**Calculated ionisation energy, band gap and electron affinity of films with (001) faces**

For each of 11 films with (001) faces, the table gives ionisation energy, band gap and electron affinity. The values come from calculations with LDA, carried out in Quantum ESPRESSO. All structures had been relaxed with PBEsol before these calculations.

| crystal | crystal structure | film | ionisation energy (eV) | band gap (eV) | electron affinity (eV) |
|---|---|---|---|---|---|
| SnO2(001) | – | 8 Å, Sn at the surface | 6.79 | 0.506 | 6.3 |
| NbNO(001) | P2_1/c | 7.6 Å | 7.16 | 1.603 | 5.6 |
| PtI2(001) | P2_1/c | 13.4 Å | 5.98 | 0.585 | 5.4 |
| TiO2(001) | I4_1/amd | 9.6 Å | 6.56 | 1.422 | 5.1 |
| Zr3Hf3S4O8(001) | – | 8 Å, S at the surface | 7.08 | 1.956 | 5.1 |
| RuSe2(001) | Pa-3 | 11.9 Å | 5.23 | 0.440 | 4.8 |
| Cu4Au2S3(001) | – | 8 Å, Au at the surface | 5.04 | 0.809 | 4.2 |
| Cu2S(001) | – | 8 Å, Cu at the surface | 4.98 | 0.944 | 4.0 |
| PbTe(001) | rock salt | 9.6 Å | 4.75 | 0.726 | 4.0 |
| AlInSi2O7(001) | – | 9 Å, In at the surface | 5.36 | 2.067 | 3.3 |
| PbS(001) | rock salt | 5.9 Å | 4.66 | 1.510 | 3.1 |

The ionisation energy is highest for NbNO(001) (7.16 eV) and lowest for PbS(001) (4.66 eV). A larger electron affinity mostly goes with a higher ionisation energy in this set. Against the trend, Cu4Au2S3(001), although its electron affinity (4.2 eV) is larger than that of AlInSi2O7(001) (3.3 eV), has an ionisation energy of 5.04 eV, which is lower than the 5.36 eV of AlInSi2O7(001). Averaged over the 5 crystals that contain oxygen, the ionisation energy is 6.59 eV. Over the others it is 5.11 eV.